The following effective electron mass, lattice parameter a and formation energy values were obtained from VASP calculations with PW91. The set comprised 7 crystals of space group Fm-3m.

| crystal | electron mass (mₑ) | a (Å) | formation energy (eV/atom) |
|---|---|---|---|
| Ca2OsH6 | 0.726 | 7.237 | −0.6271 |
| TiCd2SiO6 | 0.200 | 7.483 | −2.0657 |
| Sr2OsH6 | 0.761 | 7.652 | −0.6000 |
| SrCaSn2O6 | 0.194 | 8.177 | −2.2262 |
| SrSn2PbO6 | 0.209 | 8.227 | −1.8706 |
| TaTlPb2O6 | 0.281 | 8.404 | −1.6146 |
| TaPb2BiO6 | 0.333 | 8.588 | −1.7202 |

In most cases, the crystals with the larger effective electron mass also showed the higher formation energy. The trend did not hold for TaPb2BiO6 compared with TaTlPb2O6. Although TaPb2BiO6 had the larger effective electron mass (0.333 mₑ versus 0.281 mₑ), its formation energy (−1.7202 eV/atom) was lower than that of TaTlPb2O6 (−1.6146 eV/atom). The effective electron mass ranged from 0.194 mₑ for SrCaSn2O6 to 0.761 mₑ for Sr2OsH6.